## Crystals that contain aluminium: computed band gaps

The table below lists the band gaps of 11 crystals that contain aluminium, calculated with LDA in ABINIT 10.8.3. All structures were relaxed with rev-vdW-DF2 before these calculations were carried out. The mean atomic mass in the table is not a result of the calculations but follows directly from the formula.

| crystal | structure | band gap (eV) | mean atomic mass (u) |
|---|---|---|---|
| AlTlPN | P3m1 | 0.0 | 69.1 |
| AlSbPN | P3m1 | 0.0 | 48.4 |
| AlGa3B2N6 | P3m1 | 0.0 | 28.5 |
| Al4In2SbN5 | P3m1 | 0.0 | 44.1 |
| AlBPN | P3m1 | 0.0 | 20.7 |
| Al2PN | P-6m2 | 0.4 | 24.7 |
| Al2B2PN3 | Pmm2 | 1.5 | 18.6 |
| AlN | P6_3/mmc | 1.8 | 20.5 |
| AlB3N4 | Pmm2 | 2.6 | 14.4 |
| AlB2N3 | Fmm2 | 2.7 | 15.1 |
| AlB2N3 | P6_3/mcm | 2.9 | 15.1 |

A larger band gap mostly goes together with a lower mean atomic mass in this table. A counterexample is given by AlB2N3 (P6_3/mcm) and AlB3N4. Although AlB2N3 (P6_3/mcm) has the larger band gap (2.9 eV against 2.6 eV), a higher mean atomic mass is obtained for it (15.1 u against 14.4 u).